## A computational survey of minimum optical phonon frequency, maximum zone-centre phonon frequency without LO shift and volume per atom in crystals that contain sodium

Using SevenNet 0.13.0 at the SevenNet-l3i5 level, I obtained the minimum optical phonon frequency, maximum zone-centre phonon frequency without LO shift and volume per atom for 14 crystals that contain sodium, as tabulated below. The mean atomic mass is taken from the formula of each crystal and does not come from the computations.

| crystal | structure | min. optical phonon at Γ (cm⁻¹) | max. phonon at Γ, no LO shift (cm⁻¹) | volume per atom (Å³) | mean atomic mass (u) |
|---|---|---|---|---|---|
| NaLiSe | half-Heusler | 180.69 | 233 | 22.77 | 36.30 |
| NaInO | P4/mmm | 62.22 | 294 | 16.51 | 51.27 |
| Na3NbS4 | P-43m | 42.23 | 438 | 41.27 | 36.26 |
| NaLiY2Te4 | Cm | 37.91 | 229 | 30.70 | 89.77 |
| NaIn3P2Te2 | P-4m2 | 32.79 | 318 | 32.37 | 85.57 |
| NaYZr2O6 | Pmm2 | 29.63 | 735 | 15.43 | 39.03 |
| NaCu3O2 | R-3m | -36.67 | 545 | 14.99 | 40.94 |
| Na5In3O4 | Pmm2 | -108.17 | 418 | 18.56 | 43.62 |
| NaSrCO3F | P-6m2 | -117.59 | 1376 | 15.96 | 27.09 |
| KNa2TlF6 | Fm-3m | -118.92 | 486 | 20.10 | 40.34 |
| Na2TaNbO6 | Fm-3m | -125.68 | 917 | 12.76 | 41.58 |
| NaZr2BiO6 | P4/mmm | -178.04 | 747 | 14.34 | 51.04 |
| Na3Al3Ga2N6 | P-6 | -297.37 | 661 | 12.47 | 26.67 |
| NaNb2HO6 | R3 | -1600.26 | 1316 | 12.40 | 30.58 |

Crystals with a larger volume per atom tend to have a higher minimum optical phonon frequency as well. Compare KNa2TlF6 and NaYZr2O6. The volume per atom of KNa2TlF6 is larger (20.10 Å³ against 15.43 Å³), but its minimum optical phonon frequency is lower (-118.92 cm⁻¹ against 29.63 cm⁻¹), contrary to the tendency. NaIn3P2Te2 is a further exception: its volume per atom is larger than that of NaInO (32.37 Å³ against 16.51 Å³), yet its minimum optical phonon frequency is lower than that of NaInO (32.79 cm⁻¹ against 62.22 cm⁻¹).

Following common practice, I give imaginary phonon frequencies in the table as negative values, and each of them marks the structure as unstable in this form.